Films that contain cobalt: work function and maximum atomic spin moment

All values below are calculated results, not measurements: work function and maximum atomic spin moment of 9 films that contain cobalt, obtained with WC using GPAW. The structures had been relaxed with PBEsol beforehand.

```
crystal          crystal structure                     film  work function (eV)  max. spin moment of an atom (μB)
FeCoB(010)                    Ima2                    7.5 Å                3.49                              2.51
FeCo(100)                     Cmmm                    8.3 Å                3.56                              2.78
AlInCo4Cu2(001)                  –   8 Å, In at the surface                4.40                              1.45
Co3Pd2(001)                      –   8 Å, Pd at the surface                4.49                              1.94
Co3NiPd(001)                     –   8 Å, Ni at the surface                4.57                              1.87
TiCoO3(0001)                   R-3                   13.8 Å                4.70                              2.50
Co2B(101)                        –    8 Å, B at the surface                4.80                              1.22
CoNi(10-10)                   R-3m                    5.6 Å                4.81                              1.83
CoNi2H3(001)                     –  11 Å, Co at the surface                4.93                              1.33
```

Work function and maximum atomic spin moment run against each other here: a larger work function mostly comes with a smaller maximum atomic spin moment. TiCoO3(0001) and AlInCo4Cu2(001) do not fit the tendency. The work function of TiCoO3(0001) is larger (4.70 eV against 4.40 eV), while its maximum atomic spin moment is larger (2.50 μB against 1.45 μB). Of all entries, CoNi2H3(001) has the largest work function, at 4.93 eV. FeCoB(010) has the smallest, at 3.49 eV.